### Crystals of two elements: minimum direct gap and mean nearest-neighbour distance

Here we compare 15 crystals of two elements by their minimum direct gap and mean nearest-neighbour distance. All values come from calculations with vdW-DF-cx in SIESTA.

```
crystal    structure  minimum direct gap (eV)  mean nearest-neighbour distance (Å)
GeS2           I-42d                      2.2                               2.2716
Y2O3          P2_1/m                      2.7                               2.2523
GaP      zinc blende                      1.7                               2.3827
GeO2          P6_222                      2.8                               1.7622
PbSe            Cmcm                      0.7                               2.8711
AlCl3      ReO3 type                      1.3                               2.3319
ZrO2        I4_1/amd                      4.1                               2.0727
SiGe           P-6m2                      0.5                               2.4016
SnO2          P6_222                      1.6                               1.9763
TiO2        fluorite                      1.8                               2.0785
HfSe2           R-3m                      1.4                               2.6674
BaS        rock salt                      2.4                               3.1863
LaI3             R-3                      2.9                               3.1670
LiBr        wurtzite                      5.0                               2.5649
BaS      zinc blende                      3.6                               3.0243
```

Of all entries, BaS (rock salt) has the largest mean nearest-neighbour distance, at 3.1863 Å, and GeO2 the smallest mean nearest-neighbour distance, at 1.7622 Å. Across the table, the mean nearest-neighbour distance and the minimum direct gap vary without any evident connection. With 2.0727 Å and 2.0785 Å, ZrO2 and TiO2 almost match in mean nearest-neighbour distance, yet they reach a minimum direct gap of 4.1 eV and 1.8 eV.